Table of band gaps for crystals that contain potassium

The following band gaps of 8 crystals that contain potassium were calculated with Quantum ESPRESSO 7.5 at the LDA level. Structures used here come from an earlier relaxation with PBEsol. The mean atomic mass needs no calculation of the crystal and is derived from the formula alone.

| crystal | mean atomic mass (u) | band gap (eV) |
|---|---|---|
| KMnF3 (cubic perovskite) | 30.21 | 0.9 |
| K4BeP2 (R-3m) | 32.48 | 1.0 |
| K2NaInF6 (Fm-3m) | 33.00 | 5.2 |
| KAgF3 (cubic perovskite) | 40.79 | 0.0 |
| K3Ta3B2O12 (P-62m) | 43.69 | 2.7 |
| KLaZr2O6 (Amm2) | 45.64 | 3.2 |
| KMgSb (P4/nmm) | 61.72 | 1.2 |
| K2PtI6 (P4/mnc) | 114.96 | 0.8 |

The mean atomic mass and the band gap show no clear relation in this table. With mean atomic masses of 32.48 u and 33.00 u, K4BeP2 and K2NaInF6 are almost alike in mean atomic mass, yet their band gaps differ clearly: 1.0 eV against 5.2 eV. Among these crystals, the largest band gap belongs to K2NaInF6 and the smallest band gap to KAgF3.